### Gallium-doped crystals that contain arsenic: gap between filled and empty levels and substitution energy

The table lists the gap between filled and empty levels and substitution energy of 6 gallium-doped crystals that contain arsenic, calculated with PBEsol in GPAW.

| crystal | crystal structure | defect | gap between filled and empty levels (eV) | substitution energy (eV) |
|---|---|---|---|---|
| Si3As4 | P31c | Ga-doped, cell of 28 atoms | 0.000 | −0.4 |
| ZnSiAs2 | I-42d | Ga-doped, cell of 32 atoms | 0.000 | 0.2 |
| GeAsSe | – | Ga-doped, sheet, cell of 24 atoms | 0.000 | 0.5 |
| Al8BiAs7 | Pmm2 | Ga-doped, cell of 32 atoms | 0.488 | 0.3 |
| AlInAs2 | P-4m2 | Ga-doped, cell of 32 atoms | 0.701 | −0.2 |
| Al2SbAs | C222 | Ga-doped, cell of 24 atoms | 0.964 | 0.1 |

Knowing the substitution energy says little here about the gap between filled and empty levels. The 3 crystals that contain aluminium have a mean gap between filled and empty levels of 0.718 eV, the others one of 0.000 eV.

Only neutral defects are considered, and atoms are exchanged with the pure elements in computing their energies.